Calculations with PBE in GPAW 26.7.0 supply the density, density of states near the Fermi level and mean nearest-neighbour distance of 10 crystals that contain gallium, and the table collects the results. As a rule, PBE gives volumes a little larger than those measured, and the densities are correspondingly a little too low.

```
crystal           density (g/cm³)  DOS within 0.2 eV of the Fermi level (states/eV per atom)  mean nearest-neighbour distance (Å)
GaSn (I-4m2)                  6.6                                                      0.528                               2.8804
HfGa8 (I4/mmm)                7.4                                                      0.508                               2.9047
GaGe (I-4m2)                  6.1                                                      0.472                               2.6831
ZnGa8Pt (C222)                7.3                                                      0.394                               2.6158
Al3Ga (P2_1/m)                3.7                                                      0.394                               2.8465
Ti2GaAs3 (P-6m2)              5.5                                                      0.379                               2.6446
GaBBi2 (P3m1)                 7.7                                                      0.229                               2.5048
GaBSb2 (R3m)                  5.6                                                      0.055                               2.3972
SrGa2H2 (P-3m1)               4.7                                                      0.051                               1.9162
AlGaSe3 (R-3)                 5.1                                                      0.010                               2.5544
```

The two ends of the table in density of states near the Fermi level are GaSn, with 0.528 states/eV per atom, and AlGaSe3, with 0.010 states/eV per atom, the former having the highest density of states near the Fermi level and the latter the lowest density of states near the Fermi level. Crystals with a larger mean nearest-neighbour distance tend to have a higher density of states near the Fermi level as well, although this is a tendency rather than a strict rule. A counterexample is provided by AlGaSe3, whose mean nearest-neighbour distance of 2.5544 Å is larger than the 2.3972 Å of GaBSb2, while its density of states near the Fermi level (0.010 states/eV per atom) is nevertheless lower than the 0.055 states/eV per atom of GaBSb2.